Crystals of space group Cm compared by maximum zone-centre phonon frequency without LO shift, minimum optical phonon frequency and formation energy

The values below are calculated with SevenNet-l3i5+D3(BJ) in SevenNet and cover the maximum zone-centre phonon frequency without LO shift, minimum optical phonon frequency and formation energy of 13 crystals of space group Cm.

| crystal | max. phonon at Γ, no LO shift (cm⁻¹) | min. optical phonon at Γ (cm⁻¹) | formation energy (eV/atom) |
|---|---|---|---|
| Ti2SnPb3O9 | 767.91 | −36 | −2.06 |
| ScInTe3 | 229.57 | 27 | −0.72 |
| Mg2ZnHgSe4 | 287.70 | 27 | −0.79 |
| GaIn3Se3S | 267.45 | 31 | −0.52 |
| Bi2Sb4Te8Se | 164.52 | 32 | −0.19 |
| GaIn2Se2S | 282.33 | 33 | −0.54 |
| BiSb5Te7Se2 | 174.07 | 36 | −0.18 |
| HfSn2Se5S | 287.18 | 40 | −0.73 |
| Mg4TeSe3 | 304.36 | 46 | −1.11 |
| MgSn5O6 | 517.68 | 47 | −1.51 |
| Y2HfTiO7 | 857.18 | 83 | −3.44 |
| In2SiGeO7 | 1043.08 | 98 | −2.00 |
| ScAlO3 | 757.63 | 112 | −3.21 |

The formation energy and the maximum zone-centre phonon frequency without LO shift run in opposite directions, with a higher formation energy generally going with a lower maximum zone-centre phonon frequency without LO shift. In2SiGeO7 departs from this trend: its formation energy is higher than that of ScAlO3 (−2.00 eV/atom against −3.21 eV/atom), yet its maximum zone-centre phonon frequency without LO shift is higher (1043.08 cm⁻¹ against 757.63 cm⁻¹). Averaged over the 5 crystals that contain oxygen, the formation energy is −2.44 eV/atom, compared with −0.60 eV/atom for the rest. BiSb5Te7Se2 has the highest formation energy in the table (−0.18 eV/atom), and Y2HfTiO7 has the lowest formation energy (−3.44 eV/atom). Negative entries in the table denote imaginary phonon frequencies, which show that the structure is not stable in this form.